The values of density and volume per atom in this table are calculated, not measured. They come from PBE runs in VASP 6.6.1 for 10 crystals that contain niobium. Unlike the other columns, the mean atomic mass follows directly from the formula.

| crystal | mean atomic mass (u) | density (g/cm³) | volume per atom (Å³) |
|---|---|---|---|
| NbSiN3 (P6_3/mmc) | 32.60 | 4.8 | 11.18 |
| KNbO3 (cubic perovskite) | 36.00 | 4.6 | 13.04 |
| Nb5N (I4/m) | 79.76 | 8.2 | 16.17 |
| Nb8H (Fm-3m) | 82.70 | 8.1 | 16.90 |
| MgNb2O4 (I4/mmm) | 39.16 | 3.5 | 18.57 |
| NdNb (rock salt) | 118.57 | 9.1 | 21.67 |
| Nb2W (P4_2/mnm) | 123.22 | 9.3 | 21.98 |
| LiNbBr2 (P4/mmm) | 64.91 | 4.9 | 22.16 |
| Nb2WS2 (P-6m2) | 86.75 | 6.4 | 22.35 |
| NbSnTe4 (F-43m) | 120.34 | 7.0 | 28.44 |

A higher mean atomic mass usually goes with a larger volume per atom here. This is a tendency, not a strict rule. Nb5N and MgNb2O4 do not fit the tendency. The mean atomic mass is 79.76 u for Nb5N and 39.16 u for MgNb2O4. The volume per atom is 16.17 Å³ for Nb5N and 18.57 Å³ for MgNb2O4, so the volume per atom of Nb5N is smaller. The volume per atom is largest for NbSnTe4, with 28.44 Å³. It is smallest for NbSiN3, with 11.18 Å³.